For 7 crystals that contain hydrogen, we calculated the mean nearest-neighbour distance, effective electron mass and effective hole mass with LDA as implemented in Quantum ESPRESSO 7.5.

| crystal | mean nearest-neighbour distance (Å) | electron mass (mₑ) | hole mass (mₑ) |
|---|---|---|---|
| BaHF (half-Heusler) | 2.64 | 1.577 | 5.595 |
| Ba2RuH6 (Fm-3m) | 1.96 | 1.118 | 4.784 |
| KHF2 (I4/mcm) | 1.52 | 0.555 | 4.488 |
| Zn4AsPH2O10 (P1) | 1.56 | 0.396 | 2.546 |
| LiHO (P4/nmm) | 1.29 | 0.677 | 1.667 |
| BaHI (P4/nmm) | 2.91 | 0.441 | 0.651 |
| BaAlGeH (P3m1) | 2.13 | 0.249 | 0.633 |

Across the table, the effective hole mass spans from 0.633 mₑ for BaAlGeH up to 5.595 mₑ for BaHF. Crystals with a larger effective electron mass tend to have a larger effective hole mass as well. The tendency does not hold for LiHO and KHF2. Although LiHO has a larger effective electron mass, 0.677 mₑ compared with 0.555 mₑ, its effective hole mass of 1.667 mₑ is smaller than the 4.488 mₑ of KHF2.